# Computed ionisation energy, band gap and electron affinity for a set of films that contain calcium

Listed below are the ionisation energy, band gap and electron affinity of 6 films that contain calcium, each computed at the LDA level with CP2K. The geometries used here were taken from earlier relaxations with PBEsol.

```
crystal           crystal structure    film  ionisation energy (eV)  band gap (eV)  electron affinity (eV)
CaZrS3(010)                    Pnma   5.5 Å                     6.3           1.63                   4.622
Rb2CaH4(001)                 I4/mmm  14.6 Å                     4.3           2.76                   1.518
Ca2SbCl(11-20)                 P3m1   4.6 Å                     4.4           1.33                   3.073
Ca2Y2As2C(11-20)              P-6m2   4.2 Å                     3.2           0.16                   3.014
CaAgSb(010)                    Pnma   4.6 Å                     4.2           0.48                   3.733
CaMgO4(001)                  P2_1/c   5.2 Å                     4.9           3.13                   1.769
```

The band gap ranged from 0.16 eV for Ca2Y2As2C(11-20) to 3.13 eV for CaMgO4(001). On the whole, the ionisation energy and the band gap rose together: crystals whose ionisation energy was higher mostly also had a larger band gap. An exception was CaZrS3(010), whose ionisation energy of 6.3 eV exceeded the 4.3 eV of Rb2CaH4(001), while its band gap of 1.63 eV was smaller than the 2.76 eV of Rb2CaH4(001).